## Crystals of space group I-4m2 and their computed transverse speed of sound and estimated Vickers hardness

The table lists transverse speed of sound and estimated Vickers hardness for 13 crystals of space group I-4m2. All values were calculated with LDA in CP2K.

| crystal | transverse speed of sound (km/s) | estimated Vickers hardness (GPa) |
|---|---|---|
| B3PN2 | 8.9 | 40.23 |
| B3SbAs2 | 4.5 | 17.62 |
| Si5Sn | 4.1 | 8.41 |
| Si4GeSn | 3.8 | 8.37 |
| Al3SbAs2 | 3.1 | 5.81 |
| AlGa2As3 | 3.0 | 6.77 |
| Ge4Sn | 2.8 | 6.72 |
| Ga3SbAs2 | 2.7 | 6.07 |
| AlGa2Sb3 | 2.5 | 5.09 |
| AlIn2Sb2P | 2.4 | 4.37 |
| Ga5In3Sb8 | 2.1 | 3.99 |
| In3SbAs2 | 2.1 | 3.85 |
| GaIn2Sb3 | 2.1 | 3.75 |

B3PN2 has the highest estimated Vickers hardness in the table, at 40.23 GPa. GaIn2Sb3 has the lowest, at 3.75 GPa. On the whole, the estimated Vickers hardness follows the transverse speed of sound upward. Al3SbAs2 and Ge4Sn go against the tendency. The transverse speed of sound is higher for Al3SbAs2, at 3.1 km/s against 2.8 km/s. Its estimated Vickers hardness is still lower, at 5.81 GPa against 6.72 GPa.